### Formation energy, band gap, mean nearest-neighbour distance and effective hole mass in crystals of 5 elements

Calculations with r2SCAN in VASP gave the formation energy, band gap, mean nearest-neighbour distance and effective hole mass of 11 crystals of 5 elements. The table shows the results.

| crystal | structure | formation energy (eV/atom) | band gap (eV) | mean nearest-neighbour distance (Å) | hole mass (mₑ) |
|---|---|---|---|---|---|
| CaMgInAgSe4 | I-4 | -1.1240 | 1.7 | 2.619 | 0.74 |
| Ba2GeTeSe2S | Pm | -1.5279 | 1.6 | 2.616 | 0.58 |
| Ti4PdPt3Si3Sn | R3m | -0.9258 | 1.0 | 2.543 | 0.72 |
| Zn6Cd6Te2SeS9 | P31m | -0.7828 | 1.2 | 2.420 | 0.35 |
| Y2ScAlInN5 | Imm2 | -1.3668 | 1.3 | 2.247 | 0.48 |
| Zr2HfTiS6O2 | C2 | -1.9125 | 1.0 | 2.208 | 0.81 |
| YSc2AlInN5 | Imm2 | -1.4399 | 1.2 | 2.203 | 0.46 |
| Y2Sc4Al3InN10 | C2/m | -1.5854 | 1.4 | 2.159 | 0.56 |
| BaSr2Si6N2O12 | P-3 | -2.9459 | 5.4 | 1.760 | 2.19 |
| RbKSn8P6O24 | R3 | -2.1264 | 4.1 | 1.718 | 2.21 |
| KBe2BO3F2 | R32 | -3.0695 | 7.0 | 1.591 | 2.60 |

In most cases, a larger mean nearest-neighbour distance comes with a higher formation energy. CaMgInAgSe4 and Zn6Cd6Te2SeS9 break the pattern. The mean nearest-neighbour distance is 2.619 Å for CaMgInAgSe4 and 2.420 Å for Zn6Cd6Te2SeS9. The formation energy is -1.1240 eV/atom for CaMgInAgSe4 and -0.7828 eV/atom for Zn6Cd6Te2SeS9, so that of CaMgInAgSe4 is lower. The mean nearest-neighbour distance is largest for CaMgInAgSe4, at 2.619 Å. It is smallest for KBe2BO3F2, at 1.591 Å.